Crystals of space group P4/mmm: density, elastic constant C13 and bulk modulus

For 17 crystals of space group P4/mmm, the density, elastic constant C13 and bulk modulus were calculated with PET-OMat-S in UPET 0.3.1 and collected in the table below.

| crystal | density (g/cm³) | C13 (GPa) | bulk modulus (GPa) |
|---|---|---|---|
| Cs2InAuI6 | 5.15 | 11.21 | 18 |
| Cs2CdPbBr5Cl | 4.40 | 10.43 | 22 |
| BaNa2BrN | 3.56 | 12.40 | 28 |
| La6AlSn | 6.45 | 31.25 | 39 |
| HfZn2Al | 8.45 | 68.45 | 102 |
| VZn2Au | 10.41 | 105.55 | 125 |
| PrAlSO2 | 5.46 | 53.10 | 140 |
| CdCuO2 | 7.27 | 118.71 | 140 |
| Fe2SnPbO6 | 7.40 | 113.99 | 141 |
| Al5AgWMo | 6.95 | 80.50 | 144 |
| PdRuSi4 | 5.65 | 140.47 | 147 |
| Mn2Co5Pt | 10.91 | 101.67 | 157 |
| Fe5Co3Pd2 | 8.93 | 147.55 | 168 |
| FeNi6Sb | 9.18 | 144.38 | 177 |
| FeRu6Sb | 11.44 | 158.88 | 208 |
| ZrVN2 | 6.57 | 105.93 | 240 |
| TiTaC2 | 9.77 | 123.49 | 281 |

At the two ends of the range of bulk modulus stood TiTaC2 with 281 GPa and Cs2InAuI6 with 18 GPa. In most pairs of crystals, the one with the higher bulk modulus also had the higher elastic constant C13. An example that did not follow was Mn2Co5Pt against CdCuO2. The bulk modulus was 157 GPa for Mn2Co5Pt and 140 GPa for CdCuO2, yet the elastic constant C13 of Mn2Co5Pt (101.67 GPa) was lower than that of CdCuO2 (118.71 GPa). The bulk modulus was about the same for PrAlSO2 (140 GPa) and Fe2SnPbO6 (141 GPa), while the elastic constant C13 was not: 53.10 GPa for PrAlSO2, 113.99 GPa for Fe2SnPbO6.